## Calculated shear modulus and Poisson's ratio of crystals that contain cadmium

For 17 crystals that contain cadmium, we worked out the shear modulus and Poisson's ratio. The method was Stillinger-Weber, and the program was LAMMPS 22 Jul 2025. The table shows the values. We did not calculate the mean atomic mass. It comes directly from the formula of each crystal.

```
crystal       structure  shear modulus (GPa)  Poisson's ratio  mean atomic mass (u)
Zn2CdHg2S5         Imm2                27.95            0.330                 80.47
Cd4HgS5           I-4m2                37.69            0.249                 81.05
Cd2SeS               Cm                36.07            0.239                 83.96
Cd4TeSeS2          Pmm2                31.19            0.257                 90.04
Zn2Cd2Te2SeS         Pm                27.87            0.302                 90.23
Cd5TeSe2S2        I-4m2                30.47            0.258                 91.17
Zn3Cd3Te4S2          Pm                26.35            0.308                 92.32
Zn2CdTe2Se           Cm                25.19            0.311                 96.22
ZnCd6HgSe8           P1                29.60            0.272                 98.26
Zn3Cd3Te4Se2         Pm                24.74            0.305                100.14
ZnCd2HgSe4           Pm                27.53            0.291                100.83
ZnCdTe2              Cm                20.22            0.315                108.25
Cd4HgTeSe4           Cm                25.54            0.283                109.37
Cd4Te3Se          P-4m2                21.96            0.290                113.93
Cd4Hg2Te4SeS         C2                20.59            0.308                122.69
ZnCd2Hg2Te5        Imm2                17.42            0.327                132.94
ZnCdHg2Te4           Cm                17.18            0.331                136.17
```

Of all the crystals, ZnCdHg2Te4 has the highest Poisson's ratio (0.331). Cd2SeS has the lowest Poisson's ratio (0.239). There is a trend in the table. Crystals with a higher shear modulus tend to have a lower Poisson's ratio. Zn2CdHg2S5 and Cd4Te3Se go against this trend. The shear modulus of Zn2CdHg2S5 is higher (27.95 GPa against 21.96 GPa). But its Poisson's ratio is higher (0.330 against 0.290). Of the crystals in the table, 10 contain zinc. On average, their Poisson's ratio is 0.309. For the remaining ones it is 0.269.